Below, the maximum shift of a host atom, density of states near the Fermi level, outward shift of the neighbours and defect formation energy are listed for 10 zirconium vacancies. These values were obtained from calculations with r2SCAN in the unnamed plane-wave code.

<table>
<tr><th>crystal</th><th>crystal structure</th><th>defect</th><th>max. shift of a host atom (Å)</th><th>DOS within 0.4 eV of the Fermi level (states/eV per atom)</th><th>mean outward shift of neighbours (Å)</th><th>defect formation energy (eV)</th></tr>
<tr><td>Zr3C2</td><td>R-3c</td><td>Zr vacancy, cell of 29 atoms</td><td>0.234</td><td>0.565</td><td>0.178</td><td>3.779</td></tr>
<tr><td>Zr5Sn2C3</td><td>R-3m</td><td>Zr vacancy (site 2 of 3), cell of 29 atoms</td><td>0.156</td><td>0.319</td><td>0.153</td><td>4.538</td></tr>
<tr><td>Zr4O</td><td>R-3</td><td>Zr vacancy (14-fold site), cell of 29 atoms</td><td>0.161</td><td>0.709</td><td>0.141</td><td>2.942</td></tr>
<tr><td>Zr4CN3</td><td>C2/m</td><td>Zr vacancy (next to 2 C and 4 N), cell of 31 atoms</td><td>0.140</td><td>0.252</td><td>0.105</td><td>5.753</td></tr>
<tr><td>Zr3InN2</td><td>P6_3/mmc</td><td>Zr vacancy (3-fold site), cell of 35 atoms</td><td>0.121</td><td>0.394</td><td>0.081</td><td>2.517</td></tr>
<tr><td>ZrTa2C3</td><td>P-3m1</td><td>Zr vacancy, cell of 23 atoms</td><td>0.088</td><td>0.238</td><td>0.060</td><td>5.926</td></tr>
<tr><td>Zr5S8</td><td>R-3m</td><td>Zr vacancy (site 2 of 3), cell of 25 atoms</td><td>0.077</td><td>0.250</td><td>0.026</td><td>2.561</td></tr>
<tr><td>ZrAl3</td><td>I4/mmm</td><td>Zr vacancy, cell of 39 atoms</td><td>0.138</td><td>0.270</td><td>−0.062</td><td>0.799</td></tr>
<tr><td>Zr2TaGe2</td><td>P4/mbm</td><td>Zr vacancy, cell of 39 atoms</td><td>0.199</td><td>0.496</td><td>−0.090</td><td>4.152</td></tr>
<tr><td>ZrTi3Si4</td><td>Cmc2_1</td><td>Zr vacancy, cell of 31 atoms</td><td>0.169</td><td>0.449</td><td>−0.121</td><td>3.592</td></tr>
</table>

A tendency can be seen for the density of states near the Fermi level to be higher where the maximum shift of a host atom is larger. An exception is seen with the Zr vacancy in Zr4CN3 and the Zr vacancy in Zr3InN2: the Zr vacancy in Zr4CN3 has the larger maximum shift of a host atom (0.140 Å against 0.121 Å), yet its density of states near the Fermi level (0.252 states/eV per atom) is lower than that of the Zr vacancy in Zr3InN2 (0.394 states/eV per atom). The tendency is also broken by the Zr vacancy in Zr2TaGe2 and the Zr vacancy in Zr4O. Although a larger maximum shift of a host atom is found for the Zr vacancy in Zr2TaGe2 (0.199 Å, compared with 0.161 Å for the Zr vacancy in Zr4O), its density of states near the Fermi level, 0.496 states/eV per atom, is lower than the 0.709 states/eV per atom of the Zr vacancy in Zr4O. All defects are neutral, and the energies given are for atoms exchanged with the pure elements.